The densities of states near the Fermi level in the following table were computed in SIESTA 5.4.2 with PBEsol, for 12 crystals that contain germanium. The structures used here come from an earlier relaxation with r2SCAN, not with the method used for these values. The mean atomic mass needs no calculation of this kind, since it follows from the formula of each crystal.

```
crystal      structure  mean atomic mass (u)  DOS within 0.2 eV of the Fermi level (states/eV per atom)
HfRhGe           P-62m                   118                                                        0.6
Hf3Co3Si2Ge        P-6                    93                                                        0.7
PdMoGe          P4/nmm                    92                                                        0.6
TiWSiGe           Pmm2                    83                                                        0.4
Cu2GeSe3          Imm2                    73                                                        0.1
SrZn2Ge2        I4/mmm                    73                                                        0.2
Cu2Ge            P-62m                    67                                                        0.3
Si2Ge3Sn          P3m1                    65                                                        0.0
Nb3Co3Si2Ge        P-6                    65                                                        0.9
Si2GeSn           P3m1                    62                                                        0.1
V3Ge             Pm-3n                    56                                                        1.5
Cu2GeSnP4          I-4                    55                                                        0.5
```

- The density of states near the Fermi level ranges from 0.0 states/eV per atom for Si2Ge3Sn to 1.5 states/eV per atom for V3Ge.
- Comparing the mean atomic mass with the density of states near the Fermi level, there is no clear relation between them for this set of crystals.
- Compare V3Ge and Cu2GeSnP4. Their mean atomic masses are 56 u and 55 u, nearly equal, but their densities of states near the Fermi level are 1.5 states/eV per atom and 0.5 states/eV per atom.
- On average, the density of states near the Fermi level is 0.2 states/eV per atom for the 3 crystals that contain tin and 0.6 states/eV per atom for the remaining ones.